All entries in the table below, the minimum optical phonon frequency, transverse speed of sound and Young's modulus of 9 crystals that contain lead, are results of calculations with PBE performed in VASP.

```
crystal           structure  min. optical phonon at Γ (cm⁻¹)  transverse speed of sound (km/s)  Young's modulus (GPa)
PbTiO3     cubic perovskite                           −183.5                               3.4                 232.21
ZrHfPb2O6               R3m                            −63.9                               2.5                 147.22
PbTiO3                 P4mm                             94.9                               2.3                  95.86
MgPb2Se2S             P-3m1                             45.5                               2.0                  70.64
GePb4C3               P-43m                             54.6                               1.9                  81.18
Pb4Se3S               Pm-3m                            −52.4                               1.9                  68.24
MgPb2SeS2              Immm                             37.1                               1.8                  56.69
Li2PbO2                C2/c                           −235.2                               1.4                  30.01
RbPbI3     cubic perovskite                            −29.9                               1.2                  16.24
```

The transverse speed of sound and the Young's modulus broadly go together: where the transverse speed of sound is higher, the Young's modulus is usually higher as well. A counterexample is provided by MgPb2Se2S and GePb4C3. With a transverse speed of sound of 2.0 km/s, MgPb2Se2S lies above GePb4C3 at 1.9 km/s, but its Young's modulus, at 70.64 GPa, is lower than the 81.18 GPa found for GePb4C3. The Young's modulus is highest for PbTiO3 (cubic perovskite) (232.21 GPa) and lowest for RbPbI3 (16.24 GPa). Averaged over the 4 crystals that contain oxygen, the Young's modulus is 126.33 GPa, compared with 58.60 GPa for the remaining ones.

Where the table lists a negative frequency, the mode is in fact imaginary. Such a mode indicates that the structure is not stable in this form.